Calculated density of states near the Fermi level, mean nearest-neighbour distance and formation energy of crystals that contain sulfur

The following density of states near the Fermi level, mean nearest-neighbour distance and formation energy of 8 crystals that contain sulfur come from calculations I ran in GPAW with r2SCAN+D3(BJ). The mean atomic mass column comes from the formula alone, not from the calculations.

| crystal | DOS within 0.2 eV of the Fermi level (states/eV per atom) | mean nearest-neighbour distance (Å) | mean atomic mass (u) | formation energy (eV/atom) |
|---|---|---|---|---|
| TaNbTe2S2 (P3m1) | 1.004 | 2.577 | 98.9 | -0.86 |
| TaNbS4 (P-6m2) | 0.830 | 2.469 | 67.0 | -1.29 |
| Pt2TeSeS2 (P3m1) | 0.582 | 2.516 | 110.1 | 0.04 |
| ZrMoS4 (Cm) | 0.544 | 2.447 | 52.6 | -1.25 |
| TaSnS4 (P2/m) | 0.400 | 2.484 | 71.3 | -0.89 |
| ReSnSe2S2 (P3m1) | 0.350 | 2.546 | 87.8 | -0.18 |
| TiMoS4 (P-6m2) | 0.272 | 2.414 | 45.3 | -1.23 |
| Pt3TeSe4S (Cm) | 0.140 | 2.491 | 117.9 | -0.44 |

As a rule, a higher mean atomic mass goes with a larger mean nearest-neighbour distance in this table, with some exceptions. The tendency does not hold for Pt3TeSe4S and TaNbTe2S2. Although Pt3TeSe4S has the higher mean atomic mass, 117.9 u compared with 98.9 u, its mean nearest-neighbour distance of 2.491 Å is smaller than the 2.577 Å of TaNbTe2S2. The mean nearest-neighbour distance is largest for TaNbTe2S2 and smallest for TiMoS4. Some of these crystals exist only on paper, and calculations of this kind do not show which of them can be made.